**Crystals that contain nitrogen, calculated density and mean nearest-neighbour distance**

This table covers 9 crystals that contain nitrogen. Listed are density and mean nearest-neighbour distance, calculated at the SevenNet-l3i5 level with SevenNet.

| crystal | structure | density (g/cm³) | mean nearest-neighbour distance (Å) |
|---|---|---|---|
| TiMoN | Imma | 7.192 | 2.08 |
| TaNbCN | Pmn2_1 | 10.932 | 2.26 |
| VN | P4/nmm | 6.206 | 2.05 |
| Al3In5N8 | C2/m | 6.987 | 2.19 |
| ZrVCN | P3m1 | 6.277 | 2.18 |
| Na2NbNO6 | R32 | 2.736 | 1.69 |
| SbNO | I2_12_12_1 | 4.106 | 1.96 |
| Sc3Ti2N3O4 | I-4m2 | 4.075 | 1.99 |
| B5SbN6 | P3m1 | 4.881 | 1.61 |

TaNbCN has the largest mean nearest-neighbour distance, 2.26 Å, and B5SbN6 the smallest, 1.61 Å. In most pairs of crystals, the one with the larger mean nearest-neighbour distance also has the higher density. Sc3Ti2N3O4 and B5SbN6 run against this tendency. Sc3Ti2N3O4 has the larger mean nearest-neighbour distance, 1.99 Å against 1.61 Å, yet its density is lower: 4.075 g/cm³ against 4.881 g/cm³.